The calculations used PBEsol as implemented in FLEUR MaX-R8.1. They were carried out for 7 crystals that contain oxygen. The table gives the resulting densities of states near the Fermi level. The crystal structures had been relaxed with r2SCAN before these calculations. The mean atomic mass was taken from the formula. The calculations do not affect it.

| crystal | mean atomic mass (u) | DOS within 0.2 eV of the Fermi level (states/eV per atom) |
|---|---|---|
| LiMoO2 (R-3m) | 33.7 | 0.25 |
| Al2SnPbO6 (P4/mmm) | 47.6 | 0.23 |
| NaLaPb2O6 (P4/mmm) | 67.2 | 0.21 |
| CoPtO2 (R-3m) | 71.5 | 0.18 |
| Zr3O (R-3c) | 72.4 | 0.45 |
| AlInAu2O4 (R-3m) | 75.0 | 0.11 |
| Y6O (P-31m) | 78.5 | 1.47 |

No crystal in the table exceeds the density of states near the Fermi level of Y6O, which is 1.47 states/eV per atom. None falls below that of AlInAu2O4, which is 0.11 states/eV per atom. In this table, the mean atomic mass does not follow the density of states near the Fermi level in any clear way.